**Minimum direct gap and volume per atom of crystals of three elements**

The following table collects minimum direct gap and volume per atom for 12 crystals of three elements. These are calculated values, obtained with PBE using VASP. The mean atomic mass follows from the formula alone, so it is not among the calculated results.

```
crystal          structure  minimum direct gap (eV)  mean atomic mass (u)  volume per atom (Å³)
La2PbS4              I-42d                     2.26                 87.61                 24.45
Zr2N2O                  P1                     1.96                 45.29                 13.02
SrMgH4              Cmc2_1                     3.27                 19.33                 12.54
Al2GaSb3              Imm2                     0.70                 81.49                 30.18
YScO3     cubic perovskite                     2.36                 36.37                 12.97
ScH2F               P4/mmm                     2.20                 16.49                 15.41
KSn2Cl5             I4/mcm                     3.13                 56.72                 29.48
ZrHfO4              P2_1/c                     3.67                 55.62                 12.89
YAl3N4                Cmmm                     1.75                 28.23                 10.13
Cu2BrCl               P3m1                     0.45                 60.61                 21.70
MgCd2Se3            P6_3mc                     1.00                 81.01                 28.85
SnPN3                 Amm2                     1.36                 38.34                 14.08
```

If we compare the volume per atom with the mean atomic mass, we see a general tendency for a larger volume per atom to come with a higher mean atomic mass. The tendency is not without exceptions. Compare ScH2F with ZrHfO4: the volume per atom of ScH2F, 15.41 Å³, is larger than the 12.89 Å³ of ZrHfO4, and yet the mean atomic mass of ScH2F, 16.49 u, is lower than that of ZrHfO4, 55.62 u. The volume per atom of Al2GaSb3, 30.18 Å³, is the largest in the table, while that of YAl3N4, 10.13 Å³, is the smallest. Among the crystals, 3 contain nitrogen. Their mean volume per atom is 12.41 Å³, against 20.94 Å³ for the other crystals. Since PBE usually gives slightly larger volumes than measured, the densities it gives are usually slightly too low.